**Computed densities of states near the Fermi level of crystals that contain platinum**

For 14 crystals that contain platinum, we calculated the densities of states near the Fermi level with r2SCAN, using VASP. The results are collected in the table. The structures used here come from an earlier relaxation with PBEsol, not with the method of the present calculations. Unlike the other columns, the mean atomic mass comes straight from the formula and not from the calculations.

| crystal | structure | DOS within 0.2 eV of the Fermi level (states/eV per atom) | mean atomic mass (u) |
|---|---|---|---|
| PtRu2 | P-3m1 | 1.060 | 132.41 |
| Mn3Pt2Mo3 | P-6m2 | 0.898 | 105.35 |
| Fe3Ni4Pt | Pmmm | 0.655 | 74.67 |
| MnFePd3Pt3 | Amm2 | 0.623 | 126.91 |
| MnGaNiPt | F-43m | 0.599 | 94.61 |
| Fe5Co3NiPt | P4mm | 0.569 | 70.98 |
| Mn2Ni5Pt | P4/mmm | 0.471 | 74.80 |
| Al3CoNiPt | P4mm | 0.433 | 65.61 |
| Al6PtIr2 | Pmmm | 0.366 | 82.38 |
| TiPtSi2 | Pmn2_1 | 0.311 | 74.78 |
| Pt2Sn3 | P6_3/mmc | 0.296 | 149.26 |
| Ni3PtGe4 | Pm | 0.285 | 82.71 |
| PdPtGe2 | Pmc2_1 | 0.229 | 111.69 |
| NiPtIr2Ge4 | Pm | 0.190 | 116.09 |

Of all crystals in the table, PtRu2 has the highest density of states near the Fermi level (1.060 states/eV per atom), and NiPtIr2Ge4 has the lowest density of states near the Fermi level (0.190 states/eV per atom). In this table, the mean atomic mass and the density of states near the Fermi level show no clear relation. The 3 crystals that contain germanium have a mean density of states near the Fermi level of 0.235 states/eV per atom, the others one of 0.571 states/eV per atom.